The table lists net spin moment per atom and density of states near the Fermi level for 9 films that contain oxygen, all calculated with PBEsol in SIESTA. Relaxation of the structures was done separately, with r2SCAN, ahead of these runs.

| crystal | crystal structure | film | net moment per atom (μB) | DOS within 0.2 eV of the Fermi level (states/eV per atom) |
|---|---|---|---|---|
| Sr2VO4(001) | I4/mmm | 6.3 Å | 0.11 | 0.385 |
| TiRuO4(010) | Cmmm | 6.6 Å | 0.20 | 0.715 |
| NaNiO2(100) | C2/m | 7.5 Å | 0.23 | 0.432 |
| La2CoCuO6(11-20) | R-3 | 5.5 Å | 0.27 | 0.410 |
| Ba2FeBiO6(110) | Fm-3m | 11.7 Å | 0.30 | 0.060 |
| VO2(100) | P4_2/mnm | 11.3 Å | 0.33 | 0.459 |
| NbCrO4(100) | I-4m2 | 5.8 Å | 0.46 | 0.269 |
| Sr2FeO3(001) | Immm | 12.4 Å | 0.52 | 0.498 |
| TiFeO3(0001) | R-3 | 9.2 Å | 0.80 | 0.479 |

Range of net spin moment per atom: from 0.11 μB for Sr2VO4(001) up to 0.80 μB for TiFeO3(0001). Knowing the density of states near the Fermi level of a crystal here says little about its net spin moment per atom. Mean net spin moment per atom: 0.54 μB for the 3 crystals that contain iron, 0.27 μB for all others.